Calculations with r2SCAN in VASP gave the change in volume per atom, maximum gap near the Fermi level and distance to the site's neighbours listed here. The table holds 12 point defects in crystals that contain silicon.

| crystal | crystal structure | defect | change in volume (%) | max. gap near the Fermi level (eV) | mean distance to neighbours (Å) |
|---|---|---|---|---|---|
| SiGeO4 | Cmmm | In-doped, cell of 24 atoms | 5.49 | 3.7 | 2.06 |
| MgGa2SiN4 | I-42m | In-doped, cell of 40 atoms | 1.68 | 3.1 | 2.12 |
| Si5SnC6 | R3 | N-doped, cell of 48 atoms | −0.16 | 2.8 | 1.96 |
| Si4GeC5 | Imm2 | 12.5% B | −3.22 | 1.4 | 1.74 |
| SiC | P3m1 | 20% N | −1.34 | 1.4 | 1.87 |
| TiSiC2 | P3m1 | Al-doped, cell of 36 atoms | 0.67 | 1.2 | 2.03 |
| CdSiAs2 | I-42d | Cu-doped, cell of 32 atoms | −1.89 | 1.1 | 2.45 |
| ZnCu2SiSe4 | I-4 | Au-doped, cell of 32 atoms | 0.77 | 1.0 | 2.55 |
| Si6Ge | R3m | Sb-doped, cell of 42 atoms | 0.93 | 0.6 | 2.57 |
| Si10GeSn | Cm | Al-doped, cell of 36 atoms | 0.54 | 0.3 | 2.43 |
| SiSn | R3m | Bi-doped, cell of 30 atoms | 1.59 | 0.2 | 2.79 |
| Si2GeSn | P-4m2 | Al-doped, cell of 32 atoms | 0.54 | 0.2 | 2.55 |

Crystals with a larger maximum gap near the Fermi level mostly have a smaller distance to the site's neighbours. Compare In-doped SiGeO4 with Si4GeC5 with 12.5% B. In-doped SiGeO4 has the larger maximum gap near the Fermi level: 3.7 eV against 1.4 eV. Its distance to the site's neighbours is larger, though: 2.06 Å against 1.74 Å.